Films that contain potassium: ionisation energy, band gap and electron affinity

This table contains calculated values of ionisation energy, band gap and electron affinity for 10 films that contain potassium. All calculations were done in CP2K using LDA. The crystal structures had been relaxed with PBE before these calculations.

\begin{tabular}{lrrrrr}
\hline
crystal & crystal structure & film & ionisation energy (eV) & band gap (eV) & electron affinity (eV) \\
\hline
K2NaAlAs2(010) & Ibam & 15.1 Å & 2.2 & 0.740 & 1.5 \\
K2MgMnF6(110) & C2/m & 9.3 Å & 4.0 & 2.193 & 1.8 \\
K2NaCl3(110) & I4/mmm & 9.3 Å & 6.5 & 4.564 & 1.9 \\
K4ZnP2(11-20) & R-3m & 8.5 Å & 3.0 & 0.182 & 2.8 \\
K2Pb2SbP(11-20) & P3m1 & 4.4 Å & 3.8 & 0.781 & 3.0 \\
Cs2KScCl6(110) & Fm-3m & 11.7 Å & 6.7 & 3.523 & 3.2 \\
K2CdSiSe4(100) & I-4 & 11.3 Å & 5.3 & 1.545 & 3.8 \\
KSbSe2(001) & P2/c & 6.3 Å & 5.1 & 1.012 & 4.1 \\
KLaTi2O6(100) & I-42m & 8.3 Å & 6.3 & 2.152 & 4.1 \\
KIO4(001) & I4\_1/a & 9.7 Å & 7.9 & 2.634 & 5.3 \\
\hline
\end{tabular}

Of all crystals in the table, KIO4(001) has the highest ionisation energy, at 7.9 eV. K2NaAlAs2(010) has the lowest, at 2.2 eV. The band gap and the ionisation energy tend to increase together: crystals with a larger band gap mostly have a higher ionisation energy. One exception is K2MgMnF6(110). Its band gap is larger than that of K2CdSiSe4(100) (2.193 eV against 1.545 eV), but its ionisation energy, 4.0 eV, is lower than that of K2CdSiSe4(100), 5.3 eV. The same kind of exception occurs for K2NaCl3(110) and KIO4(001). Although K2NaCl3(110) has the larger band gap of the two (4.564 eV against 2.634 eV), its ionisation energy is lower: 6.5 eV against 7.9 eV.